Computed work function and density of states near the Fermi level of films with (001) faces

MS2 calculations in GPAW supplied the work function and density of states near the Fermi level of the 14 films with (001) faces in the following table. The crystal structures had been relaxed beforehand with PBEsol.

| crystal | crystal structure | film | work function (eV) | DOS within 0.2 eV of the Fermi level (states/eV per atom) |
|---|---|---|---|---|
| FeB(001) | Pnma | 5.9 Å | 4.657 | 0.474 |
| CoRuSi2(001) | – | 9 Å, Ru at the surface | 4.411 | 0.409 |
| Fe(001) | – | 13 Å, Fe at the surface | 3.830 | 0.969 |
| Nb(001) | bcc | 19.6 Å | 3.691 | 1.254 |
| TaC(001) | rock salt | 11.1 Å | 3.585 | 0.314 |
| ScBi(001) | rock salt | 8.9 Å | 4.027 | 0.177 |
| AlAs(001) | rock salt | 7.9 Å | 4.833 | 0.511 |
| W2Mo3(001) | – | 8 Å, W at the surface | 4.275 | 1.297 |
| TiSi2(001) | Fddd | 6.4 Å | 3.805 | 0.832 |
| Ta2Fe7(001) | – | 13 Å, Ta at the surface | 4.901 | 0.890 |
| Al(001) | fcc | 4.0 Å | 4.454 | 0.517 |
| TeSe(001) | P4/mmm | 9.4 Å | 4.419 | 0.516 |
| Nb2Mo3(001) | – | 8 Å, Nb at the surface | 3.906 | 1.073 |
| Mo(001) | – | 8 Å, Mo at the surface | 3.978 | 1.365 |

As far as this table goes, the work function does not follow the density of states near the Fermi level in any clear way. The largest work function belongs to Ta2Fe7(001) (4.901 eV) and the smallest to TaC(001) (3.585 eV).